### Films with (11-20) faces and their work function, surface energy and band gap

Calculations with PBE in GPAW 26.7.0 provided the work function, surface energy and band gap for the 7 films with (11-20) faces in the following table.

\begin{tabular}{lrrrrr}
\hline
crystal & crystal structure & film & work function (eV) & surface energy (J/m²) & band gap (eV) \\
\hline
Sn2TeSe(11-20) & R-3m & 6.6 Å & 4.337 & 0.4 & 0.00 \\
ZrTaCN(11-20) & P3m1 & 7.9 Å & 3.684 & 2.9 & 0.00 \\
ZnAl(11-20) & R-3m & 7.2 Å & 3.908 & 0.8 & 0.00 \\
CaAlSi(11-20) & P-6m2 & 4.2 Å & 3.771 & 1.0 & 0.00 \\
CrTe(11-20) & NiAs type & 8.3 Å & 4.287 & 0.4 & 0.00 \\
HfNbC2(11-20) & R-3m & 4.8 Å & 3.756 & 3.4 & 0.00 \\
Al(11-20) & hcp & 15.8 Å & 4.125 & 1.0 & 0.00 \\
\hline
\end{tabular}

There is a tendency for the work function to be smaller where the surface energy is higher. For HfNbC2(11-20) and ZrTaCN(11-20), the tendency is reversed. Although HfNbC2(11-20) has the higher surface energy (3.4 J/m² against 2.9 J/m²), its work function of 3.756 eV is larger than that of ZrTaCN(11-20), 3.684 eV.